## Calculated effective hole mass, minimum direct gap and effective electron mass for crystals that contain selenium

The table below lists effective hole mass, minimum direct gap and effective electron mass for 11 crystals that contain selenium, calculated with MS2 in VASP. The calculations used structures previously relaxed with PBE+D3(BJ). Mean atomic mass comes directly from the chemical formula, not from the calculations. Not every crystal here is known to be makeable, since calculations of this kind do not show that. Some exist only on paper.

| crystal | mean atomic mass (u) | hole mass (mₑ) | minimum direct gap (eV) | electron mass (mₑ) |
|---|---|---|---|---|
| As2Te2Se (R-3m) | 97 | 0.1 | 0.3 | 0.1 |
| GaInSe2 (R3m) | 86 | 0.2 | 0.7 | 0.1 |
| BiSbTeSe2 (R3m) | 123 | 0.1 | 0.4 | 0.1 |
| ZnPbSe2 (R3m) | 108 | 0.4 | 0.8 | 0.2 |
| SbAsTeSe2 (R3m) | 96 | 0.1 | 0.4 | 0.2 |
| GeSn2Se6 (R-3) | 87 | 0.6 | 0.7 | 0.3 |
| Sb4TeSeS2I4 (Pm) | 105 | 1.7 | 1.2 | 0.3 |
| W2TeSe3 (P3m1) | 122 | 0.9 | 1.2 | 0.4 |
| ScBiTe2Se (R3m) | 118 | 0.1 | 0.6 | 0.5 |
| Mo2Se3S (P-6m2) | 77 | 1.1 | 0.9 | 0.7 |
| ScSbTeSe2 (R3m) | 90 | 0.7 | 1.2 | 1.0 |

Minimum direct gap and effective hole mass tend to rise together: where minimum direct gap is larger, effective hole mass is usually larger. An exception: ScSbTeSe2 has a minimum direct gap of 1.2 eV against 0.9 eV for Mo2Se3S, so the larger value, but an effective hole mass of 0.7 mₑ against 1.1 mₑ, which is smaller.